## Drude plasma energy, band gap, minimum optical phonon frequency and product of resistivity and mean free path for crystals of space group Cmcm: calculated values

For 12 crystals of space group Cmcm, we calculated Drude plasma energy, band gap, minimum optical phonon frequency and product of resistivity and mean free path with PBEsol as implemented in VASP, and the results are collected below.

| crystal | Drude plasma energy (eV) | band gap (eV) | min. optical phonon at Γ (cm⁻¹) | resistivity × mean free path (×10⁻¹⁶ Ω m²) |
|---|---|---|---|---|
| Rh2W | 4.700 | 0.00 | 140.38 | 9.3 |
| Al2Co | 4.287 | 0.00 | 143.36 | 12.8 |
| Al2Ni | 5.868 | 0.00 | 115.30 | 9.9 |
| Pt | 8.322 | 0.00 | -46.99 | 3.9 |
| ZrSi | 3.635 | 0.00 | 162.47 | 22.9 |
| ZrNi | 3.704 | 0.00 | 119.58 | 14.2 |
| ZrPt | 3.784 | 0.00 | 90.19 | 18.4 |
| YSi | 3.720 | 0.00 | 151.07 | 17.0 |
| TiAl2 | 3.605 | 0.00 | 173.07 | 13.7 |
| Ni2W | 3.381 | 0.00 | 129.01 | 15.7 |
| NiP | 6.816 | 0.00 | 79.80 | 8.0 |
| YGe | 3.776 | 0.00 | 108.17 | 17.8 |

The minimum optical phonon frequency runs from -46.99 cm⁻¹ for Pt up to 173.07 cm⁻¹ for TiAl2. For most of these crystals, a higher minimum optical phonon frequency goes along with a lower Drude plasma energy. The tendency does not hold for Rh2W and YGe. The minimum optical phonon frequency is 140.38 cm⁻¹ for Rh2W and 108.17 cm⁻¹ for YGe, while the Drude plasma energy is 4.700 eV and 3.776 eV respectively, so the Drude plasma energy of Rh2W is higher. Likewise, when we compare Al2Co with ZrNi, we see a higher minimum optical phonon frequency for Al2Co (143.36 cm⁻¹ vs. 119.58 cm⁻¹) together with a higher Drude plasma energy (4.287 eV vs. 3.704 eV). The band gaps here come from PBEsol, which usually gives smaller values than measured. The phonon table uses a common convention, where imaginary frequencies are written with a minus sign. Such a frequency means the structure cannot stay stable in this form.